Summary of band gaps in crystals that contain magnesium

The table lists the band gaps of 14 crystals that contain magnesium, calculated with G0W0@PBEsol in VASP. Prior to these calculations, each structure was relaxed using PBEsol. Mean atomic masses come from the chemical formulas, not from the calculations.

| crystal | structure | band gap (eV) | mean atomic mass (u) |
|---|---|---|---|
| MgHgTeSe | R3m | 0.8 | 107.9 |
| MgCdTe2 | P3m1 | 2.2 | 98.0 |
| MgPbSe2 | R-3m | 1.3 | 97.4 |
| MgZn2Te3 | P3m1 | 2.3 | 89.6 |
| MgAlSe2I | P2/m | 2.1 | 67.2 |
| MgSe | NiAs type | 3.5 | 51.6 |
| Mg3AsP | P3m1 | 1.5 | 35.8 |
| MgZn3O4 | Amm2 | 2.5 | 35.6 |
| MgZn3O4 | P3m1 | 2.5 | 35.6 |
| MgGeN2 | R3m | 1.3 | 31.2 |
| SrMg3O4 | Pm-3m | 3.9 | 28.1 |
| Mg3ZnO4 | P3m1 | 4.1 | 25.3 |
| MgO | P6_3/mmc | 5.7 | 20.2 |
| LiMgN | half-Heusler | 3.6 | 15.1 |

Across the table, mean atomic mass and band gap mostly move in opposite directions, a higher mean atomic mass usually meaning a smaller band gap. Compare MgZn2Te3 and MgGeN2: MgZn2Te3 has the higher mean atomic mass, 89.6 u against 31.2 u, yet its band gap of 2.3 eV is larger than the 1.3 eV found for MgGeN2. In this set, the band gap is largest for MgO (5.7 eV) and smallest for MgHgTeSe (0.8 eV).